## Log entry: density and volume per atom of crystals of space group I-4m2 that contain tellurium

Calculated values, MACE-MPA-0 in MACE 0.3.16: density and volume per atom for 12 crystals of space group I-4m2 that contain tellurium, one row per crystal. The mean atomic mass is fixed by the formula, so it is not part of the calculated results.

```
crystal      density (g/cm³)  volume per atom (Å³)  mean atomic mass (u)
Ge4TeSeS2               5.15                 22.61                  70.2
Cd5TeSe2S2              5.09                 29.75                  91.2
Sn4TeSeS2               5.57                 27.79                  93.2
Zn4CdTe5                5.40                 31.14                 101.2
GeSb2Te2Se2             6.01                 28.77                 104.2
ScGeSbTe4               5.73                 31.06                 107.1
ZnCd2Te3                5.42                 34.34                 112.2
Hg5TeS4                 7.21                 29.00                 125.9
GeBiSbTe4               6.59                 32.88                 130.5
Cd2HgTe3                6.06                 36.89                 134.7
Pb4TeSeS2               7.55                 30.24                 137.4
Hg3Te2S                 7.32                 33.60                 148.2
```

Where the mean atomic mass is higher, the density is usually higher too. The rule is not strict. One exception is ZnCd2Te3: its mean atomic mass is higher than that of GeSb2Te2Se2 (112.2 u against 104.2 u), yet its density is lower (5.42 g/cm³ against 6.01 g/cm³). ZnCd2Te3 is the less dense of the two even though its atoms are heavier. The reason is that they take up more room, 34.34 Å³ per atom against 28.77 Å³ for GeSb2Te2Se2. In Ge4TeSeS2 5.15 g/cm³, Sn4TeSeS2 5.57 g/cm³, Pb4TeSeS2 7.55 g/cm³, where only one element changes down a group, the density increases every time.